Point defects in crystals that contain oxygen: maximum atomic spin moment and maximum gap near the Fermi level

The table lists 13 point defects in crystals that contain oxygen. For each one it gives the maximum atomic spin moment and maximum gap near the Fermi level. All values were calculated with PBEsol+SOC in VASP 6.6.1. The structures used here come from an earlier relaxation with r2SCAN, which is another method.

\begin{tabular}{lrrrr}
\hline
crystal & crystal structure & defect & max. spin moment of an atom (μB) & max. gap near the Fermi level (eV) \\
\hline
GeO2 & P4\_12\_12 & In-doped, cell of 24 atoms & 0.4 & 2.4 \\
Li2O & antifluorite & As-doped, cell of 48 atoms & 0.3 & 2.8 \\
MgO & rock salt & Au-doped, cell of 32 atoms & 0.5 & 1.5 \\
LiO & P6\_3/mmc & Be-doped, cell of 32 atoms & 0.4 & 1.7 \\
PbTiO3 & P4mm & Rh-doped, cell of 40 atoms & 0.7 & 1.3 \\
ZrO2 & P4\_2/nmc & W-doped, cell of 24 atoms & 1.4 & 2.8 \\
Li3TaO4 & I-43m & Zn-doped, cell of 32 atoms & 0.4 & 3.1 \\
HfO2 & P2\_1/c & 25\% Cd & 0.4 & 3.5 \\
SiO2 & rutile & 25\% Na & 0.6 & 4.0 \\
MgTa2O6 & P4\_2/mnm & Cu-doped, cell of 36 atoms & 0.6 & 1.6 \\
YAlO3 & Pnma & 4.17\% P & 0.3 & 3.3 \\
Bi2SeO2 & I4/mmm & Li-doped, cell of 25 atoms & 0.0 & 0.8 \\
TaInO4 & P2/c & Ge-doped, cell of 24 atoms & 0.3 & 3.1 \\
\hline
\end{tabular}

In this table, maximum atomic spin moment and maximum gap near the Fermi level show no clear relation. The maximum gap near the Fermi level spans from 0.8 eV for Li-doped Bi2SeO2 to 4.0 eV for SiO2 with 25% Na.